Substitution energy and gap between filled and empty levels of point defects in crystals that contain vanadium: calculated values

The following table covers 9 point defects in crystals that contain vanadium. The substitution energy and gap between filled and empty levels given there were calculated in the unnamed code with r2SCAN+rVV10.

| crystal | crystal structure | defect | substitution energy (eV) | gap between filled and empty levels (eV) |
|---|---|---|---|---|
| Sr3V2O8 | R-3m | Nb-doped, cell of 26 atoms | 0.2 | 4.1 |
| ScVO4 | I4_1/amd | Se-doped, cell of 36 atoms | 5.1 | 2.0 |
| CaV2O6 | C2/m | Se-doped, cell of 54 atoms | 3.4 | 1.9 |
| MgVO2 | C2/m | Sr-doped, cell of 32 atoms | 1.9 | 1.3 |
| NbVO5 | Cm | Hf-doped, cell of 28 atoms | 0.2 | 1.0 |
| LaVO4 | P2_1/c | Hf-doped, cell of 24 atoms | 1.2 | 0.8 |
| CaV2O5 | Pmmn | S-doped, cell of 32 atoms | 3.2 | 0.6 |
| V2O5 | Pmmn | P-doped, cell of 28 atoms | 2.0 | 0.0 |
| MgVO3 | Cmcm | Fe-doped, cell of 40 atoms | 4.0 | 0.0 |

As far as this table shows, the gap between filled and empty levels gives no clear indication of the substitution energy.

The defects are neutral, and their energies refer to atoms exchanged with the pure elements.